### Computed surface energy and mean nearest-neighbour distance across films that contain ruthenium

The table lists the surface energy and mean nearest-neighbour distance of 19 films that contain ruthenium, calculated with SevenNet-0 in SevenNet 0.13.0.

| crystal | crystal structure | film | surface energy (J/m²) | mean nearest-neighbour distance (Å) |
|---|---|---|---|---|
| Ru2AsP(010) | Pmn2_1 | 11.2 Å | 1.113 | 2.3417 |
| TiAlCoRu(110) | F-43m | 4.2 Å | 1.845 | 2.4028 |
| NiRuSi2(010) | Pmn2_1 | 5.5 Å | 1.877 | 2.3488 |
| IrRu(11-20) | WC type | 6.8 Å | 3.061 | 2.4960 |
| RuTe2(001) | Pa-3 | 6.4 Å | 0.565 | 2.5861 |
| Al2CoRu(110) | Heusler | 4.2 Å | 2.149 | 2.4598 |
| ZrRuP(001) | Pnma | 7.3 Å | 1.622 | 2.4597 |
| CoNiCuRu(100) | I-4m2 | 7.1 Å | 1.776 | 2.4560 |
| RuO2(100) | rutile | 6.7 Å | 1.429 | 1.9237 |
| RhRu2(001) | C2/m | 6.1 Å | 2.328 | 2.5324 |
| NbRuO4(100) | Cmmm | 13.0 Å | 1.083 | 1.9611 |
| RhRu(001) | C2/m | 4.1 Å | 2.010 | 2.5516 |
| Al6CoNiRu4(010) | Cmmm | 6.2 Å | 2.150 | 2.4535 |
| TaAlNiRu(110) | P4mm | 6.4 Å | 1.651 | 2.5310 |
| ZrRu2(10-10) | P6_3/mmc | 8.9 Å | 2.003 | 2.6464 |
| Al4CuRu(100) | I422 | 9.0 Å | 1.327 | 2.4998 |
| RuMo(11-20) | WC type | 5.5 Å | 2.879 | 2.4696 |
| AlRu(110) | CsCl type | 10.5 Å | 2.406 | 2.5430 |
| Al6Co2NiRu3(10-10) | P-3m1 | 10.7 Å | 2.446 | 2.4517 |

The largest mean nearest-neighbour distance belongs to ZrRu2(10-10) and the smallest mean nearest-neighbour distance to RuO2(100). The data show no evident relation between the mean nearest-neighbour distance and the surface energy. IrRu(11-20) and Al4CuRu(100) have nearly the same mean nearest-neighbour distance (2.4960 Å and 2.4998 Å) but clearly different surface energy: 3.061 J/m² against 1.327 J/m².